The following table collects the density of states near the Fermi level, defect formation energy and maximum shift of a host atom for 11 point defects in crystals that contain hafnium. Every entry comes from a calculation with r2SCAN in the unnamed code.

```
crystal	crystal structure	defect	DOS within 0.4 eV of the Fermi level (states/eV per atom)	defect formation energy (eV)	max. shift of a host atom (Å)
HfTi4N4	I4/m	Ti-on-Hf antisite, cell of 36 atoms	0.464	-0.26	0.05
HfTi2CN2	I4/mmm	Hf-on-Ti antisite, cell of 30 atoms	0.333	-0.19	0.07
ZrHf3Nb4N8	P-6m2	Zr-on-Hf antisite, cell of 32 atoms	0.359	-0.11	0.02
Hf2Ti4C3N3	Cm	Ti-on-Hf antisite (next to 4 C and 2 N), cell of 24 atoms	0.303	0.01	0.05
HfNbC2	P4/mmm	Nb-on-Hf antisite, cell of 32 atoms	0.273	0.91	0.02
HfTa4C5	R-3m	C vacancy (site 1 of 3), cell of 39 atoms	0.296	1.51	0.07
Hf2Ti2NbN5	R3m	Ti vacancy (site 2 of 2), cell of 39 atoms	0.344	2.49	0.16
Hf2Ti3CN4	R-3m	Ti vacancy (site 2 of 2), cell of 39 atoms	0.346	3.53	0.09
Zr2HfN3	Cm	N vacancy (site 6 of 6), cell of 35 atoms	0.270	3.68	0.09
HfCr2	P6_3/mmc	Hf vacancy, cell of 35 atoms	0.987	5.69	0.12
Hf3Ge2	P4/mbm	Hf interstitial, cell of 41 atoms	0.467	6.42	0.74
```

There is a clear tendency here: where the maximum shift of a host atom is larger, the defect formation energy is usually higher too. Compare the Hf-on-Ti antisite in HfTi2CN2 and the Nb-on-Hf antisite in HfNbC2. The Hf-on-Ti antisite in HfTi2CN2 has the larger maximum shift of a host atom, 0.07 Å against 0.02 Å. But its defect formation energy, -0.19 eV, is lower than the 0.91 eV of the Nb-on-Hf antisite in HfNbC2. Reading down the defect formation energy column, the Hf interstitial in Hf3Ge2 has the highest value at 6.42 eV, and the Ti-on-Hf antisite in HfTi4N4 has the lowest at -0.26 eV. The mean defect formation energy is 1.31 eV for the 7 crystals that contain nitrogen and 3.63 eV for those that do not.